**On the effective electron mass and minimum direct gap of crystals that contain nitrogen**

The effective electron mass and minimum direct gap of 10 crystals that contain nitrogen were calculated with PBEsol by means of SIESTA. The values are reported in the table below. All calculations were performed on structures that had been relaxed with PBE beforehand. The column of mean atomic masses is derived from the formulae and does not depend on the calculations.

\begin{tabular}{lrrrr}
\hline
crystal & structure & electron mass (mₑ) & minimum direct gap (eV) & mean atomic mass (u) \\
\hline
Si2CN4 & Aea2 & 1.0 & 4.2 & 17.7 \\
Hf3Si3N8 & R3 & 0.9 & 2.6 & 52.3 \\
Zr2N2O & P1 & 0.9 & 1.8 & 45.3 \\
Si2GeN4 & Cc & 0.6 & 3.3 & 26.4 \\
SiGeN2O & P2\_1 & 0.5 & 3.6 & 28.9 \\
Hf3Ge3N8 & P-6 & 0.3 & 1.3 & 61.8 \\
ScAlGa2N4 & Pm & 0.3 & 2.6 & 33.4 \\
YAlGaN3 & Imm2 & 0.2 & 1.3 & 37.9 \\
YAlInN3 & Imm2 & 0.1 & 1.1 & 45.5 \\
Ga5InN6 & R3 & 0.1 & 1.2 & 45.6 \\
\hline
\end{tabular}

- The minimum direct gap and the effective electron mass are broadly related in the same sense, a larger minimum direct gap usually going with a larger effective electron mass.
- An exception is provided by SiGeN2O and Hf3Si3N8. The minimum direct gap is larger for SiGeN2O, at 3.6 eV compared with 2.6 eV, yet the effective electron mass of SiGeN2O is smaller, at 0.5 mₑ compared with 0.9 mₑ.
- Of the crystals listed, 4 contain silicon. Their mean effective electron mass is 0.8 mₑ, against 0.3 mₑ for the others.